Computed Debye temperature and elastic constant C13 across crystals of space group R3m

Below are 13 crystals of space group R3m. For each, the table gives Debye temperature and elastic constant C13, calculated with SevenNet-0 in SevenNet.

\begin{tabular}{lrr}
\hline
crystal & elastic Debye temperature (K) & C13 (GPa) \\
\hline
Hf4TiCN4 & 443 & 206.48 \\
Mg2Zn3Cd2O7 & 348 & 78.33 \\
Al4SbAs2P & 315 & 41.23 \\
Sc4InN5 & 463 & 93.50 \\
MgMnS2 & 319 & 35.62 \\
ZrMoCN & 372 & 174.90 \\
In2SbP & 162 & 29.05 \\
HfVMoC2 & 407 & 192.19 \\
NiSnSb2 & 112 & 42.73 \\
ZnCdO2 & 285 & 81.87 \\
MgAlInO4 & 518 & 107.02 \\
NaFe4BiO8 & 319 & 65.26 \\
LaLuCO & 269 & 81.92 \\
\hline
\end{tabular}

Hf4TiCN4 has the highest elastic constant C13 in the table, at 206.48 GPa. In2SbP has the lowest elastic constant C13, at 29.05 GPa. As a rule, a higher elastic constant C13 goes with a higher Debye temperature. Some crystals may not follow it.

Not every crystal fits. LaLuCO has a higher elastic constant C13 than MgMnS2 (81.92 GPa against 35.62 GPa), but a lower Debye temperature (269 K against 319 K). Of the crystals listed, 4 contain carbon. On average their elastic constant C13 is 163.87 GPa, against 63.85 GPa for the rest.